## Crystals of 5 elements: effective electron masses

The table gives effective electron masses of 8 crystals of 5 elements. These are calculated values, obtained with PBE+U in SIESTA 5.4.2. Note on the mass column: it is taken from the formula and was not calculated.

```
crystal	mean atomic mass (u)	electron mass (mₑ)
BaSrTiSnO6 (I-4)	48.75	0.5
BaSrZrTiO6 (F-43m)	46.00	0.6
BaSrSnPbO6 (P3m1)	64.69	0.4
ZrHfTiPb3O9 (P3m1)	72.21	0.3
BaSrHfTiO6 (Pmmm)	54.73	0.7
CsRbMnHgF6 (P4_2/mmc)	58.79	0.5
BaSrZrTiO6 (Pmmm)	46.00	0.6
Ba3ZrTiSnO9 (Amm2)	54.25	0.6
```

BaSrHfTiO6 has the largest effective electron mass in the table, at 0.7 mₑ. ZrHfTiPb3O9 has the smallest, at 0.3 mₑ. Crystals with a higher mean atomic mass mostly have a smaller effective electron mass. Compare BaSrHfTiO6 and BaSrTiSnO6. Mean atomic mass: 54.73 u and 48.75 u. Effective electron mass: 0.7 mₑ and 0.5 mₑ. So BaSrHfTiO6 has the higher mean atomic mass but the larger effective electron mass.